## Density of states near the Fermi level and maximum atomic spin moment for a set of crystals of space group Pm

The entries in the table are the density of states near the Fermi level and maximum atomic spin moment of 11 crystals of space group Pm, computed with PBE in GPAW. The column with the mean atomic mass is taken from the formula of each crystal rather than computed.

| crystal | DOS within 0.2 eV of the Fermi level (states/eV per atom) | mean atomic mass (u) | max. spin moment of an atom (μB) |
|---|---|---|---|
| Nb2FeCoS2 | 0.87 | 60.8 | 2.388 |
| HfV3Si3Ge | 0.85 | 61.0 | 0.554 |
| HfV2WSi4 | 0.72 | 72.1 | 0.599 |
| Fe3Rh3AsP2 | 0.68 | 68.1 | 2.371 |
| Fe3Co3AsP2 | 0.64 | 53.5 | 2.105 |
| CoRu3Si4 | 0.63 | 59.3 | 0.496 |
| Mn3FeP4 | 0.61 | 43.1 | 1.535 |
| FeCo3B4 | 0.50 | 34.5 | 1.022 |
| Fe3Ir3AsP2 | 0.45 | 97.9 | 2.428 |
| ZnCd2NiSe4 | 0.42 | 83.1 | 1.080 |
| Co2PdRuGe4 | 0.39 | 77.0 | 0.640 |

The largest maximum atomic spin moment in the table belongs to Fe3Ir3AsP2 (2.428 μB), the smallest to CoRu3Si4 (0.496 μB). For these crystals, the mean atomic mass and the maximum atomic spin moment appear to be unrelated. The series Fe3Co3AsP2 2.105 μB, Fe3Rh3AsP2 2.371 μB, Fe3Ir3AsP2 2.428 μB replaces a single element by the next one down its group, and each step raises the maximum atomic spin moment.